Films with (11-20) faces that contain carbon: work function and density of states near the Fermi level

Here we look at 7 films with (11-20) faces that contain carbon. Their work function and density of states near the Fermi level were calculated with LDA, using SIESTA, and are given in the table. The geometries were relaxed first, using PBEsol, and then kept fixed for these calculations.

| crystal | crystal structure | film | work function (eV) | DOS within 0.2 eV of the Fermi level (states/eV per atom) |
|---|---|---|---|---|
| TaNbC(11-20) | P3m1 | 6.2 Å | 3.35 | 0.9 |
| HfWCN(11-20) | P3m1 | 4.5 Å | 3.81 | 0.8 |
| HfMoCN(11-20) | P3m1 | 4.5 Å | 3.71 | 0.8 |
| Zr3NbW2C6(11-20) | – | 9 Å, Nb at the surface | 3.27 | 0.5 |
| Ta2CN(11-20) | P3m1 | 4.8 Å | 4.14 | 0.4 |
| Si2GeC(11-20) | R3m | 8.4 Å | 4.55 | 0.3 |
| Ge3C(11-20) | P-6m2 | 3.6 Å | 4.83 | 0.3 |

Most of the time, the crystals whose work function is larger are the ones whose density of states near the Fermi level is lower. HfWCN(11-20) and Zr3NbW2C6(11-20) depart from this pattern. The work function is larger for HfWCN(11-20) (3.81 eV) than for Zr3NbW2C6(11-20) (3.27 eV), yet the density of states near the Fermi level of HfWCN(11-20), at 0.8 states/eV per atom, is higher than the 0.5 states/eV per atom found for Zr3NbW2C6(11-20).